This data set lists the effective electron mass and band gap of 7 crystals of four elements. All values were calculated with RPBE in PySCF 2.15.1. Geometry relaxation was done separately with PBE, and the resulting structures were used as they stood.

```
crystal           electron mass (mₑ)  band gap (eV)
BaZr2SnO6 (Amm2)                0.73          3.265
KYTi2O6 (Amm2)                  1.78          2.284
AlBPN (P3m1)                    0.28          1.400
YScInN3 (P3m1)                  0.48          1.239
YScGaN3 (P3m1)                  0.38          0.907
AlBAsN (P3m1)                   0.26          0.451
YScAlN3 (P3m1)                  0.29          0.403
```

BaZr2SnO6 has the largest band gap of all entries, at 3.265 eV. At the other end is YScAlN3, with 0.403 eV. On the whole, effective electron mass and band gap rise together: where the effective electron mass is larger, the band gap tends to be larger as well.

One counter-example is YScGaN3, whose effective electron mass of 0.38 mₑ is larger than the 0.28 mₑ of AlBPN. Even so, its band gap is smaller, at 0.907 eV compared with 1.400 eV. Of the crystals in the table, 3 contain aluminium. Their mean band gap is 0.751 eV, whereas the others average 1.924 eV.

Not every crystal in this data set has necessarily been made. The calculations do not settle that question, and some entries are purely theoretical.